Entries: 17 films with (11-20) faces. Columns: electron affinity and minimum direct gap, as calculated with LAK in VASP. The crystal structures had been relaxed with PBEsol before these calculations.

| crystal | crystal structure | film | electron affinity (eV) | minimum direct gap (eV) |
|---|---|---|---|---|
| BiSb(11-20) | R3m | 6.7 Å | 4.195 | 0.303 |
| BaAgBi(11-20) | P6_3/mmc | 9.8 Å | 3.143 | 0.408 |
| GeS(11-20) | R3m | 22.6 Å | 3.813 | 0.805 |
| Hg2SeS(11-20) | P3m1 | 8.5 Å | 4.586 | 1.237 |
| Mg2AsCl(11-20) | R3m | 8.7 Å | 4.135 | 1.471 |
| Al2SbP(11-20) | P3m1 | 8.2 Å | 3.628 | 1.661 |
| AlSb(11-20) | – | 11 Å, Sb at the surface | 3.655 | 1.736 |
| AlGaPN(11-20) | P3m1 | 5.3 Å | 4.135 | 1.745 |
| Cd5Te2SeS2(11-20) | R3m | 6.5 Å | 3.778 | 1.988 |
| Ga5As4P(11-20) | R3m | 7.9 Å | 3.874 | 1.989 |
| NaBeAs(11-20) | P6_3/mmc | 7.6 Å | 2.630 | 2.155 |
| CsInO2(11-20) | P6_3/mmc | 5.1 Å | 1.922 | 2.164 |
| NaBiS2(11-20) | R-3m | 8.0 Å | 2.751 | 2.396 |
| Si(11-20) | P6_3/mmc | 7.6 Å, H-capped | 2.964 | 2.519 |
| MgZnCd3Te5(11-20) | R3m | 4.5 Å | 3.067 | 2.548 |
| Y2ScAlO6(11-20) | P-6m2 | 5.3 Å | 1.780 | 3.390 |
| MgO(11-20) | P6_3/mmc | 10.5 Å | 2.034 | 3.597 |

- The electron affinity ranges from 1.780 eV for Y2ScAlO6(11-20) to 4.586 eV for Hg2SeS(11-20).
- In most cases a larger electron affinity comes with a smaller minimum direct gap.
- AlGaPN(11-20) and BaAgBi(11-20) run against this: AlGaPN(11-20) has the larger electron affinity (4.135 eV against 3.143 eV), yet its minimum direct gap is larger, 1.745 eV against 0.408 eV.
- For BiSb(11-20) and AlGaPN(11-20) the electron affinity is close, 4.195 eV against 4.135 eV, while the minimum direct gap clearly differs, 0.303 eV against 1.745 eV.
- Of the entries, 3 contain oxygen. Their electron affinity averages 1.912 eV, that of the others 3.597 eV.